The data set contains 14 point defects in crystals that contain tellurium. For each, the distance to the site's neighbours and density of states near the Fermi level were calculated with PBE+D3(BJ), using the unnamed code.

| crystal | crystal structure | defect | mean distance to neighbours (Å) | DOS within 0.4 eV of the Fermi level (states/eV per atom) |
|---|---|---|---|---|
| Bi8TeSe3 | P3m1 | In-doped, cell of 48 atoms | 3.234 | 0.44 |
| PtSnTe4 | P2/m | Sb-doped, cell of 24 atoms | 3.003 | 0.42 |
| NbWTeSe3 | P3m1 | Bi-doped, cell of 24 atoms | 2.967 | 0.42 |
| PtTe2 | CdI2 type | I-doped, cell of 27 atoms | 2.818 | 0.41 |
| HfTaTeSe3 | Pm | S-doped, cell of 24 atoms | 2.493 | 0.41 |
| W2Mo2Te5Se3 | Pm | 20% Sb | 2.750 | 0.39 |
| NbW3Te8 | Pm | Sn-doped, cell of 48 atoms | 2.968 | 0.37 |
| W2Te3Se | Pm | Bi-doped, cell of 24 atoms | 2.937 | 0.33 |
| WMoTe4 | P2_1/m | Se-doped, cell of 24 atoms | 2.536 | 0.33 |
| Zr3Te5S | P3m1 | Se-doped, cell of 36 atoms | 2.678 | 0.32 |
| Pt4TeSe6S | P3m1 | Bi-doped, cell of 48 atoms | 2.733 | 0.29 |
| Pt2TeSe2S | P3m1 | P-doped, cell of 24 atoms | 2.447 | 0.28 |
| W3MoTe4S4 | Pm | As-doped, cell of 24 atoms | 2.533 | 0.28 |
| TaW3Te2S6 | P3m1 | Cl-doped, cell of 36 atoms | 2.471 | 0.16 |

A larger distance to the site's neighbours goes, for most of the crystals, with a higher density of states near the Fermi level. Bi-doped W2Te3Se and S-doped HfTaTeSe3 run against the tendency: with a distance to the site's neighbours of 2.937 Å against 2.493 Å, Bi-doped W2Te3Se has the larger distance to the site's neighbours, whereas its density of states near the Fermi level, 0.33 states/eV per atom against 0.41 states/eV per atom, is lower. The distance to the site's neighbours ranges from 2.447 Å for P-doped Pt2TeSe2S to 3.234 Å for In-doped Bi8TeSe3. Although their distance to the site's neighbours is almost equal, 2.493 Å for S-doped HfTaTeSe3 and 2.471 Å for Cl-doped TaW3Te2S6, the density of states near the Fermi level differs markedly: 0.41 states/eV per atom against 0.16 states/eV per atom. The 5 crystals that contain sulfur have a mean distance to the site's neighbours of 2.572 Å, compared with 2.856 Å for the others.